Longitudinal speed of sound, Debye temperature, bulk modulus and volume per atom across crystals of space group Cmm2

Calculated longitudinal speed of sound, Debye temperature, bulk modulus and volume per atom for 9 crystals of space group Cmm2. Method: PET-OMat-S. Code: UPET.

| crystal | longitudinal speed of sound (km/s) | elastic Debye temperature (K) | bulk modulus (GPa) | volume per atom (Å³) |
|---|---|---|---|---|
| Hf2SiGeO8 | 7.03 | 600.4 | 211.9 | 10.73 |
| ZrFe3Mo3Si6 | 6.83 | 522.6 | 172.3 | 14.35 |
| TiIr2WO8 | 6.29 | 485.4 | 231.9 | 11.26 |
| W3Mo5 | 5.65 | 399.6 | 264.2 | 15.94 |
| TaW2Mo | 4.94 | 331.8 | 256.7 | 16.52 |
| KEuCu5Pd5 | 4.25 | 290.6 | 92.3 | 17.45 |
| Na3LiBr2Cl2 | 3.19 | 141.4 | 16.5 | 30.45 |
| NiCu3Se2S2 | 3.14 | 213.1 | 28.9 | 19.74 |
| Li3TaTe2Se2 | 1.96 | 111.9 | 8.5 | 33.87 |

Trend: larger volume per atom, lower Debye temperature. It holds for most rows, not all. Not all pairs follow. For ZrFe3Mo3Si6, volume per atom is 14.35 Å³ and Debye temperature is 522.6 K. For TiIr2WO8, volume per atom is 11.26 Å³ and Debye temperature is 485.4 K. So the larger volume per atom comes with the higher Debye temperature here. The volume per atom of Li3TaTe2Se2 is the largest here, 33.87 Å³. That of Hf2SiGeO8 is the smallest, 10.73 Å³.